## On the band gaps of crystals of space group R3

Calculations with HSE06@PBE in GPAW yield the band gaps for 14 crystals of space group R3. These values make up the table. The calculations start from structures relaxed with another method, PBEsol. The mean atomic mass is not a result of the calculations. It follows directly from the formula.

| crystal | band gap (eV) | mean atomic mass (u) |
|---|---|---|
| AlGa5Sb6 | 0.69 | 92.2 |
| WSn3Pb3O12 | 3.54 | 71.2 |
| AlGa5As4P2 | 1.61 | 61.4 |
| AlIn3O6 | 3.35 | 46.7 |
| GaInO3 | 3.36 | 46.5 |
| Ga5InN6 | 2.59 | 45.6 |
| Nb2SnO6 | 3.58 | 44.5 |
| KNaTaNbO6 | 6.10 | 43.2 |
| Al3InS6 | 3.13 | 38.8 |
| Li2ZrWO6 | 5.03 | 38.5 |
| TaNbH2O6 | 4.13 | 37.2 |
| Al4Ga3InO12 | 5.19 | 31.2 |
| Mg2SiGeO6 | 6.47 | 24.5 |
| Li7NbO6 | 5.82 | 17.0 |

The band gap ranges from 0.69 eV for AlGa5Sb6 to 6.47 eV for Mg2SiGeO6. Crystals with a higher mean atomic mass tend to have a smaller band gap. The tendency does not hold for WSn3Pb3O12 and Ga5InN6. Although the mean atomic mass is higher for WSn3Pb3O12, at 71.2 u compared with 45.6 u, its band gap of 3.54 eV is larger than the 2.59 eV of Ga5InN6. A mean band gap of 4.66 eV holds for the 10 crystals that contain oxygen. The rest have a mean of 2.00 eV. Such calculations cannot establish that all of these crystals can be made. Some of them have only been described on paper.